### Computed maximum gap near the Fermi level and substitution energy, point defects in crystals that contain selenium

Calculations with rev-vdW-DF2 in VASP 6.6.1 gave the maximum gap near the Fermi level and substitution energy shown below for 6 point defects in crystals that contain selenium.

| crystal | crystal structure | defect | max. gap near the Fermi level (eV) | substitution energy (eV) |
|---|---|---|---|---|
| GeSb2Se4 | R3m | S-doped, cell of 28 atoms | 0.2 | -0.06 |
| WMoTe3Se | P3m1 | As-doped, cell of 24 atoms | 0.3 | 0.60 |
| Mo2Se3S | P3m1 | As-doped, cell of 24 atoms | 0.6 | 1.33 |
| WTeSe | P-6m2 | Sb-doped, cell of 24 atoms | 0.6 | 1.83 |
| PbSe | Cmcm | Bi-doped, cell of 24 atoms | 0.3 | 2.02 |
| Ga2SeS | P-6m2 | Bi-doped, cell of 32 atoms | 0.8 | 2.55 |

Bi-doped Ga2SeS has the highest substitution energy in the table, 2.55 eV, and S-doped GeSb2Se4 the lowest, -0.06 eV. As a rule, the maximum gap near the Fermi level is larger for the crystals whose substitution energy is higher. One exception is Bi-doped PbSe against As-doped Mo2Se3S: Bi-doped PbSe has the higher substitution energy (2.02 eV against 1.33 eV), yet its maximum gap near the Fermi level is smaller (0.3 eV against 0.6 eV). The defects are neutral. Their energies are for atoms exchanged with the pure elements.